In this section we turn to 14 point defects in crystals that contain lead, whose change in volume per atom and maximum gap near the Fermi level were calculated with PBEsol using VASP 6.6.1 and are set out in the table below.

| crystal | crystal structure | defect | change in volume (%) | max. gap near the Fermi level (eV) |
|---|---|---|---|---|
| ZrTiPb2O6 | I4mm | Ta-doped, cell of 40 atoms | -0.860 | 2.148 |
| MgPbSeS | P-6m2 | 12.5% Al, +1.6% biaxial strain in the (0001) plane | 0.400 | 0.474 |
| CdPbSe2 | P6_3mc | Sn-doped, cell of 32 atoms | -0.331 | 0.865 |
| PbTiO3 | P4mm | 25% Al | -0.001 | 2.195 |
| TlPbI3 | Cmcm | In-doped, cell of 30 atoms | -1.208 | 0.893 |
| CaPbF4 | R-3m | Al-doped, −1% biaxial strain in the (0001) plane, cell of 24 atoms | -0.120 | 3.797 |
| CdPb4SeS4 | Cm | 25% P | -1.829 | 0.333 |
| CdPb3Se4 | R-3m | Bi-doped, cell of 32 atoms | -0.039 | 0.210 |
| MgPbTeSe | R3m | 14.3% Au | -0.872 | 0.302 |
| SnPb4Te5 | R-3m | Bi-doped, cell of 30 atoms | -0.209 | 0.290 |
| Cs2PbO3 | Cmcm | 8.33% N | 0.687 | 0.379 |
| Pb2SO5 | C2/m | 25% In | -1.786 | 0.969 |
| SrPb3Se2S2 | R-3m | Ag-doped, cell of 32 atoms | -2.634 | 0.621 |
| PbAs2O6 | P-31m | Sn-doped, cell of 27 atoms | 0.046 | 1.979 |

Of the crystals listed, Al-doped CaPbF4 has the largest maximum gap near the Fermi level, 3.797 eV, and Bi-doped CdPb3Se4 the smallest, at 0.210 eV. If one sets the maximum gap near the Fermi level against the change in volume per atom, no consistent pattern emerges for these crystals.